The values in the table below are the distance to the site's neighbours, maximum gap near the Fermi level and change in volume per atom of 8 phosphorus-doped crystals, calculated with HSE06 using VASP.

| crystal | crystal structure | defect | mean distance to neighbours (Å) | max. gap near the Fermi level (eV) | change in volume (%) |
|---|---|---|---|---|---|
| CuScO2 | P6_3/mmc | P-doped, cell of 32 atoms | 1.9776 | 2.282 | 3.9 |
| GeN2 | Pa-3 | P-doped, cell of 24 atoms | 1.9848 | 2.311 | 0.2 |
| Al2O3 | R-3c | P-doped, cell of 40 atoms | 2.0836 | 4.861 | 2.2 |
| Mg3BN3 | P6_3/mmc | P-doped, cell of 56 atoms | 2.3157 | 1.704 | 3.6 |
| Li3NbO4 | I-43m | P-doped, cell of 32 atoms | 2.4407 | 1.844 | 7.1 |
| Zr3GeO8 | I-42m | P-doped, cell of 24 atoms | 2.5310 | 1.640 | 9.1 |
| In2O3 | R-3c | P-doped, cell of 30 atoms | 2.5714 | 0.823 | 5.1 |
| PbTe | rock salt | P-doped, cell of 32 atoms | 3.1196 | 1.288 | -0.1 |

The largest maximum gap near the Fermi level belongs to P-doped Al2O3 and the smallest maximum gap near the Fermi level belongs to P-doped In2O3, with values of 4.861 eV and 0.823 eV. The distance to the site's neighbours tends to move opposite to the maximum gap near the Fermi level, in the sense that crystals whose maximum gap near the Fermi level is larger mostly have a smaller distance to the site's neighbours. An example that does not follow the pattern is P-doped Al2O3, whose maximum gap near the Fermi level of 4.861 eV exceeds the 2.282 eV of P-doped CuScO2, while the distance to the site's neighbours of P-doped Al2O3 (2.0836 Å) is larger than that of P-doped CuScO2 (1.9776 Å).